### The electron affinity, minimum direct gap and ionisation energy of films with (11-20) faces

Using VASP and SCAN, I worked out the electron affinity, minimum direct gap and ionisation energy of 13 films with (11-20) faces. The results are gathered in the table. All structures were first relaxed with r2SCAN, and the calculations start from those.

| crystal | crystal structure | film | electron affinity (eV) | minimum direct gap (eV) | ionisation energy (eV) |
|---|---|---|---|---|---|
| Al2O3(11-20) | R3m | 7.5 Å | 3.067 | 4.048 | 6.976 |
| ScAlO3(11-20) | R3c | 10.1 Å | 2.548 | 4.388 | 6.936 |
| Cd2HgS3(11-20) | P3m1 | 6.2 Å | 4.323 | 1.667 | 5.989 |
| Zn2TeS(11-20) | R3m | 4.0 Å | 2.921 | 3.044 | 5.965 |
| CdTe(11-20) | wurtzite | 6.9 Å | 3.601 | 2.077 | 5.678 |
| Cd2HgTe2Se(11-20) | P3m1 | 9.0 Å | 4.290 | 1.182 | 5.473 |
| Al3Ga2As5(11-20) | R3m | 8.0 Å | 4.086 | 1.756 | 5.444 |
| Al2GaSb3(11-20) | P3m1 | 8.7 Å | 4.067 | 1.319 | 4.940 |
| NaBeAs(11-20) | P6_3/mmc | 9.6 Å | 2.844 | 1.921 | 4.758 |
| KSn2AsBr2(11-20) | P-6m2 | 6.3 Å | 4.191 | 0.428 | 4.527 |
| KYS2(11-20) | R-3m | 6.1 Å | 2.288 | 2.186 | 4.474 |
| Na2PtC2(11-20) | P-3m1 | 9.1 Å | 3.285 | 0.266 | 3.542 |
| Cs2O(11-20) | R-3m | 4.1 Å | 0.945 | 1.030 | 1.975 |

The ionisation energy and the minimum direct gap largely move in step: the higher the one, the larger the other, as a rule. The rule does not hold for Cd2HgTe2Se(11-20) compared with KYS2(11-20). Its ionisation energy is higher (5.473 eV versus 4.474 eV), but its minimum direct gap is smaller (1.182 eV versus 2.186 eV). ScAlO3(11-20) has the largest minimum direct gap here (4.388 eV), while Na2PtC2(11-20) sits at the other end with 0.266 eV. Averaging the minimum direct gap gives 3.155 eV for the 3 crystals that contain oxygen and 1.585 eV for all the others.